We start from a table of 10 crystals of space group Pm-3m that contain oxygen. The columns give the electronic permittivity and density, which were obtained from PBEsol calculations run in VASP.

```json
[
  {"crystal": "Ce3HfO8", "electronic relative permittivity": 7.298, "density (g/cm³)": 8.08},
  {"crystal": "Ba3SrO4", "electronic relative permittivity": 4.194, "density (g/cm³)": 5.90},
  {"crystal": "Ba4SeO3", "electronic relative permittivity": 4.860, "density (g/cm³)": 5.57},
  {"crystal": "Sr3CaO4", "electronic relative permittivity": 3.891, "density (g/cm³)": 4.71},
  {"crystal": "Mg4SeO3", "electronic relative permittivity": 4.199, "density (g/cm³)": 3.71},
  {"crystal": "Mg4SO3", "electronic relative permittivity": 3.923, "density (g/cm³)": 3.16},
  {"crystal": "Ca4SO3", "electronic relative permittivity": 4.403, "density (g/cm³)": 3.08},
  {"crystal": "Li8TeO3", "electronic relative permittivity": 3.862, "density (g/cm³)": 2.80},
  {"crystal": "Na8Se3O", "electronic relative permittivity": 3.987, "density (g/cm³)": 2.66},
  {"crystal": "Li3ClO", "electronic relative permittivity": 3.243, "density (g/cm³)": 2.12}
]
```

In most rows, the electronic permittivity is higher when the density is higher. This is a tendency rather than a strict rule. Compare Sr3CaO4 and Ca4SO3. Sr3CaO4 has the higher density, 4.71 g/cm³ against 3.08 g/cm³. But its electronic permittivity, 3.891, is lower than the 4.403 of Ca4SO3.